The densities of states at the Fermi level of crystals that contain niobium

This table brings together 8 crystals that contain niobium and reports their densities of states at the Fermi level, which we compute with PBE in Quantum ESPRESSO. We take the geometries from an earlier relaxation with PBEsol. The calculations play no part in the mean atomic mass, which the formula already gives.

| crystal | mean atomic mass (u) | DOS at the Fermi level (states/eV per atom) |
|---|---|---|
| Mg2HfNbO6 (P4/mmm) | 42 | 0.239 |
| Mg2NbBiN4 (I-4m2) | 51 | 0.145 |
| Sr2HfNbO6 (P4/mmm) | 54 | 0.237 |
| Ba2ZrNbO6 (P4/mmm) | 55 | 0.222 |
| Ba2HfNbO6 (P4/mmm) | 64 | 0.242 |
| HfNbPb2O6 (P4/mmm) | 78 | 0.421 |
| HfNbNi2 (P4/mmm) | 97 | 1.141 |
| NbW2Mo2 (Fmmm) | 130 | 0.480 |

The density of states at the Fermi level ranges from 0.145 states/eV per atom for Mg2NbBiN4 to 1.141 states/eV per atom for HfNbNi2. The mean atomic mass and the density of states at the Fermi level mostly rise together in this table. Compare Ba2ZrNbO6 with Mg2HfNbO6: the mean atomic mass of Ba2ZrNbO6, 55 u, exceeds that of Mg2HfNbO6, 42 u, yet the density of states at the Fermi level of Ba2ZrNbO6, 0.222 states/eV per atom, is lower than the 0.239 states/eV per atom of Mg2HfNbO6. The 5 crystals that contain oxygen have a mean density of states at the Fermi level of 0.272 states/eV per atom, the others one of 0.589 states/eV per atom.